# Table of maximum atomic spin moment and density for crystals of space group C2/m

The following table holds the maximum atomic spin moment and density of 9 crystals of space group C2/m. Each value was obtained from a PBEsol calculation in the unnamed plane-wave code.

| crystal | max. spin moment of an atom (μB) | density (g/cm³) |
|---|---|---|
| Mg5Cu2O7 | 0.4 | 4.602 |
| HfVSn2S8 | 0.8 | 4.586 |
| Hf3CrN4 | 0.9 | 12.451 |
| FeCo2Ni3 | 2.6 | 9.184 |
| Sr4MnPdO6 | 2.8 | 5.802 |
| Mn2PdIr | 3.0 | 12.637 |
| Ti2MnSe2S2 | 3.3 | 5.196 |
| Mn2CrTe3 | 3.7 | 7.182 |
| Rb4FeAgF8 | 3.7 | 4.257 |

The density ranges from 4.257 g/cm³ for Rb4FeAgF8 to 12.637 g/cm³ for Mn2PdIr. Within this set, knowing the density of a crystal says little about its maximum atomic spin moment. Hf3CrN4 and Mn2PdIr have nearly the same density, 12.451 g/cm³ and 12.637 g/cm³. Their maximum atomic spin moments differ clearly, at 0.9 μB and 3.0 μB.